Shown below are 11 crystals that contain lanthanum with their density, Fermi velocity and volume per atom. All values were calculated with r2SCAN+SOC using the unnamed plane-wave code.

| crystal | structure | density (g/cm³) | mean Fermi velocity (×10⁵ m/s) | volume per atom (Å³) |
|---|---|---|---|---|
| LaPd3 | Cu3Au type | 10.3 | 7.91 | 18.54 |
| LaHfN2 | R-3m | 10.0 | 7.16 | 14.29 |
| ThLa | CsCl type | 9.0 | 3.29 | 34.37 |
| LaPd2 | P6/mmm | 8.6 | 4.56 | 22.59 |
| LaRu2 | P6/mmm | 8.3 | 3.42 | 22.76 |
| La2CuAg | P4/mmm | 7.2 | 4.22 | 25.89 |
| LaCu2 | P6/mmm | 7.1 | 5.64 | 20.60 |
| LaCd | CsCl type | 6.9 | 2.94 | 30.38 |
| LaIn | CsCl type | 6.8 | 4.12 | 30.99 |
| La3In | Cu3Au type | 6.8 | 2.91 | 32.68 |
| LaAl | CsCl type | 5.0 | 5.32 | 27.67 |

Crystals with a larger volume per atom tend to have a lower Fermi velocity. One counterexample is LaAl, whose volume per atom of 27.67 Å³ is larger than that of LaRu2 (22.76 Å³), although its Fermi velocity, 5.32 ×10⁵ m/s, is higher than the 3.42 ×10⁵ m/s of LaRu2. Of the crystals in the table, LaPd3 has the highest Fermi velocity at 7.91 ×10⁵ m/s, and La3In has the lowest, at 2.91 ×10⁵ m/s.